# Crystals that contain aluminium: transverse speed of sound and mean nearest-neighbour distance

For 8 crystals that contain aluminium, I calculated the transverse speed of sound and mean nearest-neighbour distance with PW91, using VASP. The values are collected below. Unlike the other columns, the mean atomic mass is taken from the formula rather than from any calculation.

| crystal | transverse speed of sound (km/s) | mean atomic mass (u) | mean nearest-neighbour distance (Å) |
|---|---|---|---|
| AlGa2Sb3 (I-4m2) | 2.429 | 88.6 | 2.69 |
| Nb6AlIr (Pm-3) | 3.080 | 97.1 | 2.66 |
| AlRu (CsCl type) | 3.661 | 64.0 | 2.60 |
| AlFe (CsCl type) | 4.154 | 41.4 | 2.49 |
| AlCo (CsCl type) | 4.187 | 43.0 | 2.47 |
| AlN (P6_3/mmc) | 5.993 | 20.5 | 1.91 |
| AlN (zinc blende) | 6.170 | 20.5 | 1.91 |
| AlN (rock salt) | 7.304 | 20.5 | 2.03 |

At the upper end of the transverse speed of sound values is AlN (rock salt) with 7.304 km/s. At the lower end is AlGa2Sb3 with 2.429 km/s. Crystals with a higher mean atomic mass tend to have a lower transverse speed of sound, although the trend is not strict. This does not hold for Nb6AlIr and AlGa2Sb3. Although the mean atomic mass of Nb6AlIr is higher (97.1 u compared with 88.6 u), its transverse speed of sound is higher (3.080 km/s compared with 2.429 km/s). For the 3 crystals that contain nitrogen, the transverse speed of sound averages 6.489 km/s. The remaining crystals average 3.502 km/s.